I calculated the ionisation energy and electron affinity of 9 films with (11-20) faces with r2SCAN+D4, using VASP 6.6.1, and collect the results in the table below. All calculations start from structures that I relaxed previously with PBEsol.

<table>
<tr><th>crystal</th><th>crystal structure</th><th>film</th><th>ionisation energy (eV)</th><th>electron affinity (eV)</th></tr>
<tr><td>B10As2P3N5(11-20)</td><td>–</td><td>7 Å, As at the surface</td><td>5.006</td><td>4.433</td></tr>
<tr><td>Al4C3(11-20)</td><td>R-3m</td><td>8.3 Å</td><td>4.907</td><td>3.688</td></tr>
<tr><td>CaLi4MgSi2(11-20)</td><td>R3m</td><td>6.7 Å</td><td>3.526</td><td>3.137</td></tr>
<tr><td>CaIn2P2(11-20)</td><td>P6_3/mmc</td><td>4.0 Å</td><td>4.235</td><td>3.438</td></tr>
<tr><td>NaBiSeS(11-20)</td><td>R3m</td><td>6.1 Å</td><td>4.768</td><td>3.888</td></tr>
<tr><td>GaInN2(11-20)</td><td>P3m1</td><td>10.1 Å</td><td>5.538</td><td>4.492</td></tr>
<tr><td>B10Sb2P3N5(11-20)</td><td>–</td><td>7 Å, Sb at the surface</td><td>4.620</td><td>3.918</td></tr>
<tr><td>InAlSb2(11-20)</td><td>P3m1</td><td>6.7 Å</td><td>5.152</td><td>4.490</td></tr>
<tr><td>Al2AsP(11-20)</td><td>R3m</td><td>7.9 Å</td><td>5.845</td><td>4.292</td></tr>
</table>

At 4.492 eV, the electron affinity of GaInN2(11-20) is the largest in the table. The smallest electron affinity, 3.137 eV, belongs to CaLi4MgSi2(11-20). As a rule, though not without exception, a crystal with a larger electron affinity also has a higher ionisation energy here. I find a departure from this tendency in B10Sb2P3N5(11-20) and Al4C3(11-20). The electron affinity is 3.918 eV for B10Sb2P3N5(11-20) and 3.688 eV for Al4C3(11-20), so it is larger for B10Sb2P3N5(11-20), yet the ionisation energy of B10Sb2P3N5(11-20), 4.620 eV, is lower than the 4.907 eV of Al4C3(11-20). The 3 crystals that contain nitrogen have a mean electron affinity of 4.281 eV, compared with 3.822 eV for the remaining ones.